## Crystals of the Cu3Au type: density of states near the Fermi level, Fermi velocity, lattice parameter a and Drude plasma energy

The table lists the density of states near the Fermi level, Fermi velocity, lattice parameter a and Drude plasma energy of 15 crystals of the Cu3Au type, all calculated with r2SCAN in the unnamed plane-wave code.

\begin{tabular}{lrrrr}
\hline
crystal & DOS within 0.2 eV of the Fermi level (states/eV per atom) & mean Fermi velocity (×10⁵ m/s) & a (Å) & Drude plasma energy (eV) \\
\hline
RuW3 & 0.91 & 6.036 & 3.95 & 8.1 \\
Zr3Si & 0.84 & 3.779 & 4.30 & 4.6 \\
Sc3In & 1.78 & 1.932 & 4.52 & 3.3 \\
ScZr3 & 1.48 & 3.271 & 4.54 & 4.6 \\
CuW3 & 0.48 & 6.729 & 3.90 & 6.5 \\
NiW3 & 0.72 & 5.504 & 3.88 & 6.8 \\
AuPd3 & 1.15 & 3.087 & 3.96 & 6.4 \\
NbIr3 & 0.34 & 6.560 & 3.90 & 5.5 \\
AgW3 & 0.50 & 6.756 & 3.99 & 6.4 \\
ZrIr3 & 0.64 & 5.331 & 3.95 & 6.3 \\
TiCu3 & 1.20 & 2.742 & 3.74 & 5.2 \\
LuIn3 & 0.41 & 8.307 & 4.56 & 6.8 \\
TiRh3 & 0.82 & 4.423 & 3.82 & 6.2 \\
Nb3Ag & 1.28 & 3.806 & 4.14 & 6.2 \\
ScPt3 & 0.66 & 4.049 & 3.98 & 4.9 \\
\hline
\end{tabular}

The Drude plasma energy ranges from 3.3 eV for Sc3In to 8.1 eV for RuW3. On the whole, the Drude plasma energy grows with the Fermi velocity: where the Fermi velocity is higher, the Drude plasma energy is mostly higher too. One exception involves NbIr3 and AuPd3. Although NbIr3 has the higher Fermi velocity, with 6.560 ×10⁵ m/s against 3.087 ×10⁵ m/s, its Drude plasma energy of 5.5 eV is lower than that of AuPd3, 6.4 eV. Another pair runs against the tendency. Although AgW3 shows the higher Fermi velocity (6.756 ×10⁵ m/s, compared with 6.036 ×10⁵ m/s for RuW3), its Drude plasma energy of 6.4 eV is lower than that of RuW3 (8.1 eV). A mean Drude plasma energy of 4.3 eV characterizes the 3 crystals that contain scandium, while the remaining crystals average 6.2 eV.